**Band gaps of crystals that contain bromine**

For 6 crystals that contain bromine, the band gaps given here were calculated with HSE06, using the unnamed code. Unlike the other columns, the mean atomic mass comes from the formula alone and not from the calculations.

```
crystal,band gap (eV),mean atomic mass (u)
BaBrF (P4/nmm),6.1,78.7
RbBr (CsCl type),5.2,82.7
RbBr (P6_3/mmc),5.2,82.7
TaBr5 (C2/m),3.0,96.7
BiTeBr (P3m1),1.8,138.8
CsSnBr3 (Pm-3m),1.0,98.3
```

In general, the band gap tends to be smaller where the mean atomic mass is higher, though not in every case. Not every pair follows the pattern. For BiTeBr and CsSnBr3, the mean atomic masses are 138.8 u and 98.3 u, so BiTeBr has the higher mean atomic mass, yet the band gaps are 1.8 eV and 1.0 eV, and the band gap of BiTeBr is the larger one. Among these crystals, BaBrF has the largest band gap, at 6.1 eV, and CsSnBr3 the smallest, at 1.0 eV.